This table covers 16 crystals of four elements. It shows the elastic constant C33, elastic constant C11, formation energy and mean nearest-neighbour distance of each. The values were computed with PET-OMat-S, using UPET 0.3.1.

| crystal | C33 (GPa) | C11 (GPa) | formation energy (eV/atom) | mean nearest-neighbour distance (Å) |
|---|---|---|---|---|
| AlCoCuPt (P4mm) | 185.74 | 196 | -0.2610 | 2.5133 |
| CsRbCa2Cl6 (P4/mmm) | 51.97 | 52 | -2.4358 | 2.9439 |
| Pd2Pt2SiGe (P-6m2) | 190.96 | 146 | -0.3554 | 2.5745 |
| BeAl2SiAs4 (I-42m) | 119.29 | 113 | -0.3244 | 2.3563 |
| Co3IrSi3Ge (R3) | 352.38 | 309 | -0.4828 | 2.3519 |
| VInAsN (R3m) | 82.64 | 73 | -0.2008 | 2.2548 |
| Hf2TaSiC2 (P3m1) | 348.85 | 339 | -0.8129 | 2.3301 |
| TiPtRuSi2 (I-4m2) | 318.37 | 264 | -0.6258 | 2.4644 |
| TaAlNiRu (P4mm) | 233.47 | 254 | -0.4620 | 2.6158 |
| Ca2GaAgSe4 (I-42m) | 48.46 | 45 | -1.0822 | 2.5888 |
| Mg3Zn5SeS7 (P3m1) | 112.14 | 98 | -1.0194 | 2.3907 |
| Hg5TeSeS3 (R3m) | 74.52 | 59 | -0.1217 | 2.6372 |
| ZnCdHgS3 (P3m1) | 102.96 | 84 | -0.4996 | 2.4688 |
| Y4AlGa3N8 (P3m1) | 219.48 | 192 | -0.9954 | 2.0646 |
| MnFeCo6Si8 (R3) | 364.37 | 367 | -0.5734 | 2.2946 |
| AlFe6PN2 (I-42m) | 302.07 | 275 | -0.2691 | 1.9906 |

There is no clear trend of the mean nearest-neighbour distance with the formation energy in this table. Hg5TeSeS3 has the highest formation energy in the table, at -0.1217 eV/atom. CsRbCa2Cl6 has the lowest, at -2.4358 eV/atom.